Table of lattice parameter c and density for crystals of space group I4/mmm that contain nickel

The table lists lattice parameter c and density for 6 crystals of space group I4/mmm that contain nickel, calculated with AM05 in SIESTA 5.4.2.

```
crystal	c (Å)	density (g/cm³)
Na2NiO2	9.271	2.385
SrNi2Ge2	10.148	6.688
LaNi2Ge2	9.767	7.889
Fe2Ni	10.898	8.714
FeNi2	10.411	9.061
InNi3	6.916	9.714
```

The largest lattice parameter c in the table belongs to Fe2Ni, at 10.898 Å. At the other end is InNi3, with 6.916 Å. The lattice parameters c do not follow the densities in any recognisable pattern.